# Crystals of space group Pmm2: band gap, density and volume per atom

In this section I turn to 13 crystals of space group Pmm2. Their band gap, density and volume per atom, as listed below, come from calculations with MS2 that I carried out in VASP.

```
crystal     band gap (eV)  density (g/cm³)  volume per atom (Å³)
MgHgTeSe              0.7            5.841                  30.7
MgCdTeSe              1.6            4.656                  30.6
In7BAs8               0.0            5.597                  26.2
AlGaSbP               0.5            4.259                  24.3
Al3InP3N              1.3            3.424                  18.3
Ba2LaTaO6             3.3            6.392                  17.9
ZrTaSiGe              0.0            9.040                  17.1
NbPb2BiO6             1.5            8.043                  16.8
Ta2W2Si3Ge            0.0           12.116                  15.2
Ba2ScTaO6             1.6            7.050                  14.1
ScNbPb2O6             2.3            7.773                  13.8
Ru11Mo                0.0           12.476                  13.4
ZrSiC2                0.0            4.792                  12.4
```

The 4 crystals that contain oxygen have a mean band gap of 2.2 eV, the others one of 0.5 eV. The band gap gives little indication of the density here. The two do not appear to be related in any clear way.